## Computed net spin moment per atom and degree of spin polarisation near the Fermi level for a set of crystals that contain iridium

Calculated values (PBEsol, FLEUR MaX-R8.1) of the net spin moment per atom and degree of spin polarisation near the Fermi level are tabulated for 9 crystals that contain iridium. The crystal structures had been relaxed beforehand with PBE. Mean atomic masses are taken from the formulas, not from the calculations.

```
crystal            net moment per atom (μB)  degree of spin polarisation (%)  mean atomic mass (u)
Fe2PdIr (P4/mmm)                      1.474                              4.5                102.58
Fe4NiPtIr2 (C2/m)                     1.437                              4.9                107.70
Al3CoNiIr (P3m1)                      0.088                              8.0                 65.13
Co2RhIr (R-3m)                        0.975                             17.4                103.25
CoIrRu (Imm2)                         0.265                             18.7                117.41
Li2FeIrO4 (R-3m)                      0.596                             22.3                 40.74
Co2NiIr (Pmmm)                        1.014                             25.8                 92.19
Co2NiIr (R-3m)                        1.140                             43.9                 92.19
Fe5Rh4Ir (P4/m)                       2.117                             72.5                 88.31
```

Net spin moment per atom: maximum for Fe5Rh4Ir (2.117 μB), minimum for Al3CoNiIr (0.088 μB). The degree of spin polarisation near the Fermi level is of no clear help in judging the net spin moment per atom for these crystals. The 4 crystals that contain iron have a mean net spin moment per atom of 1.406 μB, the others one of 0.696 μB.

Calculations of this kind do not show whether all of these crystals can be made. Some of them exist only on paper.